Degree of spin polarisation near the Fermi level and density of crystals that contain nickel

The table gives calculated values for 9 crystals that contain nickel. It shows the degree of spin polarisation near the Fermi level and density. We used PBE+rVV10L in VASP 6.6.1 for all of them.

```
crystal   structure  degree of spin polarisation (%)  density (g/cm³)
HfCoNiRu      F-43m                            63.98           11.702
FeNi         P4/mmm                            42.22            8.528
Co6NiPt      P4/mmm                            71.83           11.033
Fe6NiPt      P4/mmm                            62.03            9.983
CoNiCuRu      F-43m                            43.86            9.655
MnZnNi2        Pmmm                             3.51            8.216
TaCoNiRu      F-43m                            75.42           12.277
Mn2FeNi      P4/mmm                            35.70            7.991
TiCoNiRu      F-43m                            63.28            8.627
```

Crystals with a higher degree of spin polarisation near the Fermi level mostly have a higher density as well. This is a trend, not a strict rule. Co6NiPt and HfCoNiRu go against this trend. The degree of spin polarisation near the Fermi level of Co6NiPt is higher (71.83 % against 63.98 %). But its density is lower (11.033 g/cm³ against 11.702 g/cm³).